Below are the calculated band gap and formation energy of 9 crystals that contain selenium. All values come from PBE calculations in Quantum ESPRESSO.

```
crystal,band gap (eV),formation energy (eV/atom)
Cu2TeSe (P-6m2),0.00,0.00
CdNi3Ge4Se8 (Pm),0.00,-0.14
Hg3Te2Se (Imm2),0.00,-0.16
Na3PSe4 (P-42_1c),1.12,-0.76
MgZnCd2Se4 (Pm),0.98,-0.78
NaLiTiCu2Se4 (P-42m),1.26,-0.87
SrHfSb2Se2 (P4mm),0.00,-0.94
Mg8Te3Se4S (P3m1),1.54,-1.11
Mg3Se2S (P-6m2),1.78,-1.22
```

The formation energy ranges from −1.22 eV/atom for Mg3Se2S to 0.00 eV/atom for Cu2TeSe. As a tendency, the formation energy is lower for the crystals with a larger band gap. The tendency fails for Na3PSe4 and SrHfSb2Se2. Although Na3PSe4 has the larger band gap, 1.12 eV against 0.00 eV, its formation energy of −0.76 eV/atom is higher than the −0.94 eV/atom of SrHfSb2Se2. A mean formation energy of −1.04 eV/atom is found for the 3 crystals that contain magnesium, against −0.48 eV/atom for the remaining ones.

Not all of these crystals are necessarily accessible in practice. The calculations do not address this, and some structures are purely hypothetical.